# Table of effective hole mass, minimum direct gap and mean nearest-neighbour distance for crystals that contain titanium

The table below lists the effective hole mass, minimum direct gap and mean nearest-neighbour distance of 8 crystals that contain titanium, calculated with optB88-vdW in SIESTA.

| crystal | structure | hole mass (mₑ) | minimum direct gap (eV) | mean nearest-neighbour distance (Å) |
|---|---|---|---|---|
| TiO2 | C2/m | 3.68 | 2.926 | 1.862 |
| ScTi2AgO6 | I-42m | 1.72 | 1.785 | 2.046 |
| TiSiC2 | R3m | 1.42 | 1.394 | 1.955 |
| Ba3Ti2SnO9 | P4/mmm | 1.32 | 1.958 | 2.181 |
| Ba2TiPbO6 | Fm-3m | 1.27 | 1.027 | 2.199 |
| HfTiO4 | Pmmn | 1.18 | 2.236 | 1.990 |
| ScTi2AuO6 | I-42m | 1.15 | 1.158 | 2.054 |
| TiO2 | Pbcn | 1.12 | 2.637 | 1.881 |

As a rule, the minimum direct gap tends to be smaller where the mean nearest-neighbour distance is larger. Compare Ba3Ti2SnO9 and TiSiC2: Ba3Ti2SnO9 has a larger mean nearest-neighbour distance, 2.181 Å against 1.955 Å, and still its minimum direct gap of 1.958 eV is larger than the 1.394 eV of TiSiC2.